For this report, 12 crystals of space group C2/m that contain silicon were studied. Their formation energy and volume per atom, as calculated with SevenNet-l3i5 in SevenNet 0.13.0, are shown in the table. It should be said that the mean atomic mass is taken from the formula and not from the calculations.

```
crystal     formation energy (eV/atom)  volume per atom (Å³)  mean atomic mass (u)
HfSi3Se8                         -0.39                  22.7                    75
HfSi3S8                          -0.56                  19.1                    43
TaReSi2Pb2                        0.55                  18.2                   140
CaZrCo4Si4                       -0.73                  14.2                    48
W3MoSi6Ge2                       -0.29                  14.1                    80
Y4SiO8                           -3.17                  14.1                    39
HfCoNiSi2                        -0.78                  13.5                    70
Ga2Si2O7                         -2.29                  10.7                    28
ZrSi3O8                          -2.63                   9.2                    25
HfSi3O8                          -2.72                   9.1                    33
Si3SnO8                          -2.27                   9.0                    28
Si3GeO8                          -2.35                   8.4                    24
```

When the crystals are compared, those with a higher mean atomic mass usually also show a higher formation energy, though there may be exceptions. Y4SiO8 and Si3GeO8 go against this tendency. Y4SiO8 has the higher mean atomic mass of the two (39 u against 24 u), but its formation energy (-3.17 eV/atom) is lower than that of Si3GeO8 (-2.35 eV/atom).

Taking only the 6 crystals that contain oxygen, the mean formation energy comes out as -2.57 eV/atom, compared with -0.37 eV/atom for the remaining ones. The formation energy ranges from -3.17 eV/atom for Y4SiO8 up to 0.55 eV/atom for TaReSi2Pb2.